The volume per atom, formation energy and density reported here for 9 crystals that contain carbon are calculated values. They were obtained with UPET 0.3.1, using PET-OMAD-S. The column for the mean atomic mass contains no calculated results, since this quantity is determined by the formula.

```
crystal,structure,mean atomic mass (u),volume per atom (Å³),formation energy (eV/atom),density (g/cm³)
Ca5Mg3C16,Fmmm,19,15.31,0.268,2.1
Sc4TeSeC2,R3m,51,21.64,-0.542,3.9
SiGe2C,P-4m2,46,16.27,0.455,4.7
Si2GeSnPbC3,Cm,61,15.77,0.619,6.5
TiNbCN,P4/mmm,42,10.23,-1.184,6.8
TiTaC2,R3m,63,13.38,-0.142,7.8
TaNb3C4,Cmmm,63,11.01,-0.645,9.6
HfTaNb2C4,I-4m2,74,11.26,-0.764,10.9
ZrTa4C5,Immm,88,11.23,-0.767,12.9
```

With 0.619 eV/atom, Si2GeSnPbC3 has the highest formation energy of all crystals in the table, whereas the formation energy of TiNbCN is lowest, at -1.184 eV/atom. Where the formation energy is higher, the volume per atom is mostly larger too. This trend is not followed by Ca5Mg3C16 and Sc4TeSeC2. For Ca5Mg3C16, the formation energy is 0.268 eV/atom and the volume per atom is 15.31 Å³, while for Sc4TeSeC2 they are -0.542 eV/atom and 21.64 Å³. Thus the formation energy of Ca5Mg3C16 is higher, but its volume per atom is smaller. When the crystals are divided according to whether they contain niobium, the mean formation energy is -0.864 eV/atom for the 3 that do and -0.018 eV/atom for those that do not.